Results for crystals that contain antimony: densities of states near the Fermi level

The table below lists the densities of states near the Fermi level of 11 crystals that contain antimony, which I calculated with PBEsol in GPAW 26.7.0 with local orbitals. Note on the mean atomic mass: it follows from the formula and does not depend on the calculations.

| crystal | mean atomic mass (u) | DOS within 0.2 eV of the Fermi level (states/eV per atom) |
|---|---|---|
| InCo2Sb (P2_1) | 88.6 | 0.60 |
| SnSb (Pmna) | 120.2 | 0.50 |
| FeSb2 (Pnnm) | 99.8 | 0.49 |
| AlInSbAs (R3m) | 84.6 | 0.44 |
| InGeSbTe4 (I-4m2) | 117.1 | 0.41 |
| InAuPdSb (P3m1) | 135.0 | 0.35 |
| InAgAuSb (P3m1) | 135.4 | 0.33 |
| Rb2SbBr6 (Fm-3m) | 85.8 | 0.32 |
| CaGaAgSb2 (P3m1) | 92.2 | 0.28 |
| GaInSbAs (P3m1) | 95.3 | 0.11 |
| In2BSb3 (Imm2) | 101.0 | 0.07 |

For these crystals, knowing the density of states near the Fermi level says little about the mean atomic mass. InCo2Sb has the highest density of states near the Fermi level in the table, at 0.60 states/eV per atom, while the lowest density of states near the Fermi level, 0.07 states/eV per atom, belongs to In2BSb3.